### Debye temperature, density and Poisson's ratio in crystals that contain germanium

What follows is a table of Debye temperature, density and Poisson's ratio for 18 crystals that contain germanium, all of it calculated with MACE-MPA-0+D3(BJ) in MACE 0.3.16.

\begin{tabular}{lrrr}
\hline
crystal & elastic Debye temperature (K) & density (g/cm³) & Poisson's ratio \\
\hline
SiGeSn2O8 (C2) & 239 & 4.0 & 0.067 \\
HfIn2GeO7 (Cm) & 341 & 6.2 & 0.343 \\
SiGeO4 (I-4) & 368 & 3.0 & 0.159 \\
TiMnIrGe (F-43m) & 388 & 11.4 & 0.319 \\
MgZn3Si2Ge2O12 (P1) & 434 & 4.5 & 0.257 \\
In2SiGeO7 (Cm) & 447 & 5.3 & 0.321 \\
Be2SiGeAs2P2 (P1) & 454 & 3.9 & 0.279 \\
SiGeSnN4 (P2\_1/m) & 471 & 5.0 & 0.353 \\
MgZnSiGeO6 (Cc) & 476 & 4.2 & 0.235 \\
LaTaSiGeO8 (I-4m2) & 521 & 6.2 & 0.321 \\
ZrGeO4 (P-42\_1m) & 601 & 5.6 & 0.291 \\
HfSiGeSnO8 (Pm) & 615 & 6.9 & 0.274 \\
ZrGeO4 (P2\_1/c) & 617 & 5.6 & 0.283 \\
Mg3ZnSi2Ge2O12 (P1) & 618 & 4.1 & 0.255 \\
ScNbSiGeO8 (I-4m2) & 620 & 4.6 & 0.331 \\
GeC3O8 (C2) & 704 & 3.6 & 0.161 \\
Mg2SiGeO6 (C2/m) & 726 & 4.7 & 0.294 \\
GeSiC2 (P-4m2) & 786 & 4.6 & 0.225 \\
\hline
\end{tabular}

TiMnIrGe has the highest density here (11.4 g/cm³), while SiGeO4 sits at the other end with 3.0 g/cm³. The density and the Poisson's ratio largely move in step: the higher the one, the higher the other, as a rule. The rule does not hold for HfSiGeSnO8 compared with ScNbSiGeO8. Its density is higher (6.9 g/cm³ versus 4.6 g/cm³), but its Poisson's ratio is lower (0.274 versus 0.331). The 13 crystals that contain silicon have a mean density of 4.7 g/cm³, the others one of 6.5 g/cm³.